For 12 crystals that contain platinum, volume per atom and density were calculated with GPAW 26.7.0 at the PBEsol+D4 level, and the results are collected below. Mean atomic masses were taken from the formulas, not from the calculations.

| crystal | structure | mean atomic mass (u) | volume per atom (Å³) | density (g/cm³) |
|---|---|---|---|---|
| Al2Pt | antifluorite | 83.0 | 16.87 | 8.2 |
| Ti3Pt | Pm-3n | 84.7 | 15.29 | 9.2 |
| PtS2 | CdI2 type | 86.4 | 16.51 | 8.7 |
| Ni3Pt | Cu3Au type | 92.8 | 11.61 | 13.3 |
| AlPt | CsCl type | 111.0 | 14.13 | 13.0 |
| PtS | P4_2/mmc | 113.6 | 18.04 | 10.5 |
| PtMo3 | Cu3Au type | 120.7 | 14.89 | 13.5 |
| NiPt | P4/mmm | 126.9 | 12.73 | 16.6 |
| PtMo | WC type | 145.5 | 14.75 | 16.4 |
| MnPt3 | Cu3Au type | 160.0 | 14.31 | 18.6 |
| NiPt3 | Cu3Au type | 161.0 | 13.84 | 19.3 |
| AgPt3 | Cu3Au type | 173.3 | 15.03 | 19.1 |

Crystals with a higher density mostly have a higher mean atomic mass as well, though not in every case. Against this trend, Ni3Pt has a higher density than PtS (13.3 g/cm³ and 10.5 g/cm³), but its mean atomic mass of 92.8 u is lower than the 113.6 u of PtS. Despite heavier atoms, PtS is less dense than Ni3Pt. Each atom of PtS occupies 18.04 Å³, each of Ni3Pt only 11.61 Å³, and with density being mean atomic mass over volume per atom, this explains the result. Among these crystals, NiPt3 has the highest density (19.3 g/cm³) and Al2Pt the lowest (8.2 g/cm³).